### Formation energy and lattice parameter a across crystals of space group I4_1md that contain silicon

The table lists formation energy and lattice parameter a for 6 crystals of space group I4_1md that contain silicon. All values were calculated with r2SCAN in the unnamed plane-wave code.

| crystal | formation energy (eV/atom) | a (Å) |
|---|---|---|
| LaNiSi | -0.74 | 4.192 |
| TiMoSi | 0.18 | 4.946 |
| SiGeO4 | -2.32 | 6.081 |
| WSiO4 | -2.27 | 6.111 |
| SnSiO4 | -2.24 | 6.367 |
| HfSiO4 | -3.14 | 6.396 |

The highest formation energy in the table belongs to TiMoSi. The lowest belongs to HfSiO4. Crystals with a higher formation energy mostly have a smaller lattice parameter a. SnSiO4 and SiGeO4 are one exception. The formation energy of SnSiO4 is higher (-2.24 eV/atom against -2.32 eV/atom). But its lattice parameter a is larger (6.367 Å against 6.081 Å).